### Density, lattice parameter a and formation energy across a set of crystals of space group I-42m that contain tellurium

Using PET-MAD-S 1.6 in UPET, density, lattice parameter a and formation energy were calculated for 9 crystals of space group I-42m that contain tellurium, and the table gives the results. Mean atomic masses are taken from the formula and are not results of the calculations.

| crystal | density (g/cm³) | a (Å) | mean atomic mass (u) | formation energy (eV/atom) |
|---|---|---|---|---|
| Mg4TeSe2S | 3.19 | 6.02 | 52 | -1.41 |
| MgZn3Te4 | 5.10 | 6.20 | 91 | -0.71 |
| Zn4Te3Se | 5.57 | 6.00 | 90 | -0.65 |
| Cd4Te3Se | 5.63 | 6.45 | 114 | -0.62 |
| Ga3InTe4 | 5.76 | 8.30 | 104 | -0.26 |
| Ag2HgSiTe4 | 6.25 | 6.31 | 119 | -0.14 |
| Cu2HgSiTe4 | 6.40 | 6.16 | 108 | -0.16 |
| Tl2CdGeTe4 | 6.98 | 8.55 | 138 | -0.37 |
| Hg4Te3Se | 7.70 | 6.48 | 158 | -0.22 |

A tendency is clear: where the mean atomic mass is higher, the lattice parameter a is mostly larger too. Against the trend, the lattice parameter a of Ag2HgSiTe4 (6.31 Å) is smaller than that of Ga3InTe4 (8.30 Å), even though the mean atomic mass of Ag2HgSiTe4 is higher, 119 u against 104 u. Step by step down the group, the lattice parameter a goes up: Zn4Te3Se 6.00 Å, Cd4Te3Se 6.45 Å, Hg4Te3Se 6.48 Å.